What follows is a set of 7 films with (010) faces, with the minimum direct gap and electron affinity of each worked out by calculation with PBEsol in GPAW 26.7.0.

| crystal | crystal structure | film | minimum direct gap (eV) | electron affinity (eV) |
|---|---|---|---|---|
| SrCaH4(010) | – | 14 Å, H at the surface | 2.774 | 1.10 |
| SiGe(010) | Imm2 | 3.9 Å, H-capped | 1.916 | 3.01 |
| SiSn(010) | Cm | 4.2 Å, H-capped | 1.847 | 2.99 |
| Pb3Se2C3O7(010) | – | 8 Å, Se at the surface | 1.748 | 3.42 |
| Al4Sb3As(010) | Cm | 4.3 Å | 1.623 | 3.81 |
| Ge3Sn(010) | P2_1/m | 8.2 Å, H-capped | 1.146 | 3.56 |
| ZrS2(010) | P2_1/c | 9.5 Å | 1.028 | 3.40 |

The minimum direct gap and the electron affinity pull in opposite directions for most of these crystals, a larger minimum direct gap generally coming with a smaller electron affinity. The trend is not without exceptions. The minimum direct gap of Al4Sb3As(010) is larger than that of ZrS2(010), 1.623 eV compared with 1.028 eV, but the electron affinity of Al4Sb3As(010) is larger: 3.81 eV against 3.40 eV. Al4Sb3As(010) has the largest electron affinity in the table, 3.81 eV, and SrCaH4(010) the smallest electron affinity, 1.10 eV.